The table lists the calculated minimum direct gap, effective hole mass and mean nearest-neighbour distance of 6 crystals of space group I4/mmm, obtained with optB88-vdW in SIESTA 5.4.2. Mean atomic mass is fixed by the formula and needs no calculation.

| crystal | minimum direct gap (eV) | hole mass (mₑ) | mean nearest-neighbour distance (Å) | mean atomic mass (u) |
|---|---|---|---|---|
| SrO2 | 2.969 | 2.557 | 1.8972 | 39.87 |
| BaO2 | 2.513 | 3.105 | 1.9178 | 56.44 |
| Mg2ZnO3 | 3.269 | 0.906 | 2.1266 | 27.00 |
| ZnPb2F6 | 4.389 | 1.211 | 2.2394 | 65.97 |
| Li6SeS2 | 3.664 | 0.760 | 2.5190 | 20.53 |
| K2MgI4 | 2.779 | 1.171 | 3.0257 | 87.16 |

A larger mean nearest-neighbour distance tends to go with a smaller effective hole mass. Although the mean nearest-neighbour distance of BaO2 is larger than that of SrO2 (1.9178 Å against 1.8972 Å), its effective hole mass is larger (3.105 mₑ against 2.557 mₑ). Crystals that contain oxygen, 3 in number, average an effective hole mass of 2.189 mₑ, the others 1.047 mₑ. The effective hole mass ranges from 0.760 mₑ for Li6SeS2 to 3.105 mₑ for BaO2.